The following 13 crystals that contain cobalt were calculated with PET-OMat-S in UPET 0.3.1. The table gives their formation energy, minimum optical phonon frequency, density and maximum zone-centre phonon frequency without LO shift.

| crystal | structure | formation energy (eV/atom) | min. optical phonon at Γ (cm⁻¹) | density (g/cm³) | max. phonon at Γ, no LO shift (cm⁻¹) |
|---|---|---|---|---|---|
| Nb2AlCoS2 | Pm | −0.6065 | 126 | 6.0 | 404 |
| Al2Co | Fddd | −0.4206 | 85 | 4.5 | 400 |
| AlCo | P2_13 | −0.4193 | 128 | 5.9 | 399 |
| CoPdSi2 | P2_1 | −0.4143 | 97 | 7.3 | 353 |
| AlCo | WC type | −0.3264 | 228 | 5.8 | 384 |
| CoSe | NiAs type | −0.1396 | 84 | 7.8 | 224 |
| MnCoNi4Pt2 | Pmm2 | −0.1340 | 95 | 12.3 | 254 |
| Al7Co | C2/m | −0.0816 | 70 | 3.4 | 401 |
| Fe2CoPt2Ir3 | Pmm2 | −0.0608 | 87 | 17.2 | 214 |
| Cd3CoAgPt3 | P4mm | −0.0040 | 63 | 13.3 | 174 |
| Co9Pd | Amm2 | 0.0222 | 128 | 9.3 | 261 |
| FeCoPt2 | F-43m | 0.0278 | 106 | 14.8 | 176 |
| AlCo2Ag | Heusler | 0.0839 | 167 | 8.1 | 275 |

Nb2AlCoS2 shows the highest maximum zone-centre phonon frequency without LO shift in the table (404 cm⁻¹). The lowest maximum zone-centre phonon frequency without LO shift belongs to Cd3CoAgPt3 (174 cm⁻¹). The density mostly decreases as the maximum zone-centre phonon frequency without LO shift increases, with some exceptions.

Compare Nb2AlCoS2 and Al2Co: the maximum zone-centre phonon frequency without LO shift is 404 cm⁻¹ for Nb2AlCoS2 and 400 cm⁻¹ for Al2Co, so Nb2AlCoS2 has the higher maximum zone-centre phonon frequency without LO shift. Its density is nevertheless higher, at 6.0 g/cm³ against 4.5 g/cm³. A further case concerns Fe2CoPt2Ir3 and Cd3CoAgPt3. Here Fe2CoPt2Ir3 has the higher maximum zone-centre phonon frequency without LO shift, 214 cm⁻¹ against 174 cm⁻¹ for Cd3CoAgPt3, and its density (17.2 g/cm³) is still higher than that of Cd3CoAgPt3 (13.3 g/cm³). The 6 crystals that contain aluminium have a mean maximum zone-centre phonon frequency without LO shift of 377 cm⁻¹, against 237 cm⁻¹ for the others.

Not every crystal here is known to be makeable. Some exist only on paper, and calculations of this kind do not settle the question.